# Densities of states near the Fermi level of crystals that contain niobium

Calculations with r2SCAN+rVV10 in VASP supplied the densities of states near the Fermi level shown for the 7 crystals that contain niobium in this table. The crystal structures used here had been relaxed beforehand with r2SCAN+D3(BJ). Unlike the other columns, the mean atomic mass comes from the formula alone and not from the calculations.

```
crystal,structure,mean atomic mass (u),DOS within 0.2 eV of the Fermi level (states/eV per atom)
NbPtTe4,P2/m,133.1,0.60
NbS2,CdI2 type,52.3,0.60
NbAlAs2I2,P2/m,87.3,0.54
NbSnS4,C2/m,56.6,0.42
NbSnSe4,C2/m,87.9,0.41
NbSnTe4,C2/m,120.3,0.40
NbPtS4,P-3m1,69.4,0.36
```

Within this table there is no discernible connection between the density of states near the Fermi level and the mean atomic mass. The 3 crystals that contain tin have a mean density of states near the Fermi level of 0.41 states/eV per atom, while the remaining ones average 0.53 states/eV per atom. Replacing one element by the next one down its group lowers the density of states near the Fermi level at every step: NbSnS4 0.42 states/eV per atom, NbSnSe4 0.41 states/eV per atom, NbSnTe4 0.40 states/eV per atom.